The table below lists 7 crystals that contain scandium together with their formation energy, density, volume per atom and band gap, all of which were calculated with optB88-vdW in CP2K.

| crystal | structure | formation energy (eV/atom) | density (g/cm³) | volume per atom (Å³) | band gap (eV) |
|---|---|---|---|---|---|
| ScGaN2 | P3m1 | -1.186 | 4.487 | 13.201 | 2.0 |
| YSc2AlN4 | Pmmm | -1.887 | 4.680 | 11.613 | 0.3 |
| Sc4Te5Se | R-3m | -1.367 | 5.075 | 29.343 | 0.3 |
| Y3Sc2GaN6 | Cm | -1.723 | 5.320 | 13.276 | 0.8 |
| Sc2Ge2Te5 | Cm | -0.731 | 5.371 | 29.996 | 0.8 |
| ScGaN2 | R-3m | -1.180 | 5.562 | 10.650 | 1.6 |
| ScAuTe2 | P-3m1 | -0.673 | 7.761 | 26.590 | 0.0 |

If we order the crystals by formation energy, we see that those with a higher formation energy mostly also have a higher density, though not in every case. ScGaN2 (P3m1) and Y3Sc2GaN6 run against this tendency. ScGaN2 (P3m1) has the higher formation energy (-1.186 eV/atom against -1.723 eV/atom), while its density of 4.487 g/cm³ is lower than the 5.320 g/cm³ of Y3Sc2GaN6. The density ranges from 4.487 g/cm³ for ScGaN2 (P3m1) up to 7.761 g/cm³ for ScAuTe2, so these two crystals mark the lowest and the highest density in the table.